Mean nearest-neighbour distance, density and density of states near the Fermi level of crystals of space group R-3m

Below are 10 crystals of space group R-3m. For each, the table gives mean nearest-neighbour distance, density and density of states near the Fermi level as calculated with AM05 in Quantum ESPRESSO.

<table>
<tr><th>crystal</th><th>mean nearest-neighbour distance (Å)</th><th>density (g/cm³)</th><th>DOS within 0.2 eV of the Fermi level (states/eV per atom)</th></tr>
<tr><td>Au</td><td>2.86</td><td>19.3</td><td>0.29</td></tr>
<tr><td>AuPt</td><td>2.80</td><td>20.6</td><td>0.58</td></tr>
<tr><td>AgPt</td><td>2.76</td><td>16.3</td><td>0.38</td></tr>
<tr><td>ZnAu</td><td>2.73</td><td>14.1</td><td>0.30</td></tr>
<tr><td>PtRu</td><td>2.71</td><td>17.5</td><td>1.37</td></tr>
<tr><td>FePt</td><td>2.65</td><td>15.5</td><td>0.76</td></tr>
<tr><td>AlPt</td><td>2.62</td><td>12.6</td><td>0.27</td></tr>
<tr><td>Al3Rh</td><td>2.60</td><td>5.1</td><td>0.45</td></tr>
<tr><td>NiPt</td><td>2.60</td><td>16.3</td><td>1.50</td></tr>
<tr><td>Al3Ni</td><td>2.54</td><td>4.1</td><td>0.29</td></tr>
</table>

AuPt has the highest density in the table, 20.6 g/cm³. Al3Ni has the lowest density, 4.1 g/cm³. A larger mean nearest-neighbour distance mostly goes with a higher density in this table. ZnAu goes against this: its mean nearest-neighbour distance is larger than that of NiPt (2.73 Å against 2.60 Å), yet its density is lower (14.1 g/cm³ against 16.3 g/cm³). The mean density is 7.3 g/cm³ over the 3 crystals that contain aluminium. Over the others it is 17.1 g/cm³.